### Work function and density of states near the Fermi level across a set of films with (001) faces

This table collects calculated values for 13 films with (001) faces. The properties shown are work function and density of states near the Fermi level, and every value comes from PBE calculations in GPAW 26.7.0.

```
crystal         crystal structure                     film  work function (eV)  DOS within 0.2 eV of the Fermi level (states/eV per atom)
NbC(001)                rock salt                   13.5 Å               3.643                                                       0.34
Mo3Ge4As2(001)                  –  12 Å, As at the surface               4.709                                                       0.80
FeB(001)                     Pnma                    4.0 Å               4.732                                                       0.38
SrLaI4(001)                  C2/c                    9.3 Å               2.463                                                       0.72
Mo(001)                         –   8 Å, Mo at the surface               3.942                                                       1.43
ZrC(001)                        –   9 Å, Zr at the surface               3.876                                                       0.17
Ru(001)                         –  10 Å, Ru at the surface               4.819                                                       1.55
Rh3Ge2Sb(001)                   –  10 Å, Sb at the surface               4.580                                                       0.51
IrTe2(001)                   Pa-3                   13.1 Å               4.522                                                       0.46
Ti2Sb(001)                      –  12 Å, Sb at the surface               4.138                                                       1.05
ScAu2(001)                 I4/mmm                   17.6 Å               4.802                                                       0.57
Sn(001)                  I4_1/amd                   12.9 Å               4.185                                                       0.56
In2Au5(001)                     –  12 Å, In at the surface               4.319                                                       0.45
```

Sorting the crystals by density of states near the Fermi level does not bring any order into the work function. In this table, the two properties are not clearly related.